Lattice parameter a and net spin moment per atom of crystals with the spinel structure

Below, the lattice parameter a and net spin moment per atom of 11 crystals with the spinel structure are shown. These values were obtained from PBE calculations in the unnamed code.

| crystal | a (Å) | net moment per atom (μB) |
|---|---|---|
| Mn2GeO4 | 8.632 | 1.407 |
| Cr2GeO4 | 8.682 | 0.857 |
| CaFe2Se4 | 10.758 | 0.286 |
| MnRh2O4 | 8.658 | 0.000 |
| CaNi2Se4 | 10.837 | 0.242 |
| MnIn2O4 | 9.123 | 0.000 |
| Co2SiO4 | 8.160 | 0.857 |
| CaMn2Se4 | 11.231 | 1.143 |
| Ti2GeO4 | 8.809 | 0.233 |
| MnCr2S4 | 10.121 | 1.571 |
| In2CuO4 | 9.041 | 0.143 |

Between lattice parameter a and net spin moment per atom, no clear connection appears in this table.